Maximum gap near the Fermi level and substitution energy calculated for point defects in crystals that contain zinc

We consider 8 point defects in crystals that contain zinc. Their maximum gap near the Fermi level and substitution energy were calculated at the PBEsol level with SIESTA 5.4.2 and are listed in the table.

\begin{tabular}{lrrrr}
\hline
crystal & crystal structure & defect & max. gap near the Fermi level (eV) & substitution energy (eV) \\
\hline
Mg3ZnO4 & Pm-3m & Li-doped, cell of 64 atoms & 2.85 & 0.00 \\
ZnHg2Te3 & C2 & Al-doped, cell of 24 atoms & 0.21 & 0.13 \\
ZnCdSnO4 & Imma & Ga-doped, cell of 28 atoms & 0.73 & 0.77 \\
Zn2BeHgTe4 & Pmm2 & Sb-doped, cell of 32 atoms & 0.90 & 0.99 \\
Zn6SeS5 & P3m1 & Br-doped, cell of 36 atoms & 1.47 & 2.16 \\
ZnO & zinc blende & Cu-doped, cell of 32 atoms & 0.35 & 2.83 \\
ScZnAlO4 & R3m & Si-doped, cell of 28 atoms & 3.11 & 3.10 \\
InGaZnO4 & R3m & Hg-doped, cell of 28 atoms & 0.66 & 5.15 \\
\hline
\end{tabular}

The largest maximum gap near the Fermi level in the table belongs to Si-doped ScZnAlO4 (3.11 eV), and the smallest to Al-doped ZnHg2Te3 (0.21 eV). The data give no clear sign that the substitution energy depends on the maximum gap near the Fermi level.